## Effective hole mass and minimum direct gap for a set of crystals that contain silicon

The table below lists the effective hole mass and minimum direct gap of 17 crystals that contain silicon, as calculated with LDA in GPAW. The geometries were taken from an earlier relaxation carried out with PBEsol.

```
crystal,hole mass (mₑ),minimum direct gap (eV)
ZnSiN2 (P3m1),0.68,0.85
Si2CO6 (C2),2.58,6.33
LiSiBSe4 (I-4),0.54,2.88
MgAg2SiTe4 (I-4),0.22,0.72
MgAg2SiS4 (I-4),1.07,1.79
Ga2Si2O7 (C2/m),1.53,3.60
HfSi5N8 (Pm),1.17,2.96
Mg4SiSnO8 (P3m1),3.27,2.90
HfSiGe4N8 (R3m),0.79,1.93
TiSiPb2O6 (Fm-3m),0.43,1.78
ZnSiO3 (R-3c),1.63,2.74
ZrSi2GeO8 (I-4m2),1.88,1.26
Si2GeSnO8 (C2/m),1.31,2.51
SnSiO4 (I4_1md),1.38,2.36
SiCO4 (P2_1),2.47,6.25
Si4GeSnO12 (C2),3.47,3.72
Si3GeO8 (C2),2.32,4.67
```

If the crystals are compared pairwise, the one with the larger minimum direct gap mostly also has the larger effective hole mass. Exceptions do occur. For LiSiBSe4, a minimum direct gap of 2.88 eV is found together with an effective hole mass of 0.54 mₑ, and for ZrSi2GeO8, a minimum direct gap of 1.26 eV together with an effective hole mass of 1.88 mₑ. Thus LiSiBSe4 has the larger minimum direct gap, but its effective hole mass is smaller.